Degree of spin polarisation near the Fermi level, formation energy, density and net spin moment per atom for a set of crystals of space group Pmmm

We calculated the degree of spin polarisation near the Fermi level, formation energy, density and net spin moment per atom of 6 crystals of space group Pmmm with PBE in SIESTA 5.4.2, and the table summarizes the results.

```
crystal     degree of spin polarisation (%)  formation energy (eV/atom)  density (g/cm³)  net moment per atom (μB)
CoIr3                                   7.2                        0.02           19.285                      0.38
FePd2Pt                                40.6                       -0.11           13.007                      1.02
CoNiCuPt                               72.9                        0.01           12.438                      0.74
Fe2NiPt                                52.0                       -0.17           11.834                      1.68
Mn2Ni4PdPt                              7.2                       -0.18           10.593                      1.25
Hf2RuSiN4                              11.7                       -0.93           10.391                      0.12
```

CoIr3 has the highest density in the table (19.285 g/cm³), and Hf2RuSiN4 the lowest (10.391 g/cm³). Crystals with a higher formation energy mostly have a higher density as well, though this is a tendency and not a strict rule. The trend does not hold for CoNiCuPt and FePd2Pt. The formation energy is 0.01 eV/atom for CoNiCuPt and -0.11 eV/atom for FePd2Pt, while the density is 12.438 g/cm³ and 13.007 g/cm³ respectively, so the density of CoNiCuPt is lower.